### Worked example: density and mean nearest-neighbour distance of crystals of space group P4/mmm that contain copper

Here are 9 crystals of space group P4/mmm that contain copper together with their density and mean nearest-neighbour distance. These values are calculated, not measured: the method is r2SCAN, and the program is VASP 6.6.1. The mean atomic mass needs no calculation of the electronic structure. The formula is enough to give it.

| crystal | mean atomic mass (u) | density (g/cm³) | mean nearest-neighbour distance (Å) |
|---|---|---|---|
| CuPbTe2 | 131.49 | 7.759 | 2.978 |
| Ba2CuHgO4 | 75.35 | 6.859 | 2.156 |
| Ni4Cu5Pt | 74.76 | 10.805 | 2.449 |
| Y2Ga8Cu | 72.65 | 6.574 | 2.757 |
| NiCu | 61.12 | 9.289 | 2.487 |
| Ba2ZnCuO4 | 58.45 | 5.540 | 2.065 |
| Ba2YCu3O8 | 48.73 | 6.566 | 2.106 |
| Al2NiCu | 44.05 | 5.966 | 2.497 |
| Al2Cu | 39.17 | 4.102 | 2.491 |

- The density ranges from 4.102 g/cm³ for Al2Cu up to 10.805 g/cm³ for Ni4Cu5Pt.
- Now compare density with mean atomic mass. On the whole, the crystals with a higher density are also the ones whose mean atomic mass is higher.
- Compare Ni4Cu5Pt and CuPbTe2. Ni4Cu5Pt has the higher density, 10.805 g/cm³ against 7.759 g/cm³. But its mean atomic mass, 74.76 u, is lower than the 131.49 u of CuPbTe2.
- The reason CuPbTe2 is less dense than Ni4Cu5Pt, despite its heavier atoms, is the volume per atom, 28.14 Å³ for CuPbTe2 against 11.49 Å³ for Ni4Cu5Pt.
- Splitting the table helps here. The 3 crystals that contain nickel average 8.687 g/cm³ in density, while the rest average 6.233 g/cm³.